The following table gives calculated minimum direct gaps for 6 crystals that contain cadmium. The calculations used PBE and were carried out in Quantum ESPRESSO. Structural relaxation was done separately, with PBEsol, ahead of the calculations reported here. The mean atomic mass is listed for reference only. It is taken from the formula and was not calculated.

| crystal | structure | mean atomic mass (u) | minimum direct gap (eV) |
|---|---|---|---|
| Cd3HgS4 | P3m1 | 83.3 | 0.4 |
| MgZn2CdO4 | P3m1 | 41.4 | 0.5 |
| CdSnO3 | R32 | 55.8 | 0.7 |
| MgZn2CdO4 | Pm | 41.4 | 0.8 |
| MgCd2SeS2 | Imm2 | 65.4 | 1.6 |
| CdSnPbCl6 | P312 | 72.3 | 1.8 |

In this table, mean atomic mass and minimum direct gap show no clear relation to each other. The 3 crystals that contain oxygen have a mean minimum direct gap of 0.7 eV. The others average 1.3 eV. Of the crystals listed, CdSnPbCl6 has the largest minimum direct gap (1.8 eV) and Cd3HgS4 has the smallest minimum direct gap (0.4 eV).

The calculations cover structures regardless of whether they can be made. Some of these crystals exist only on paper.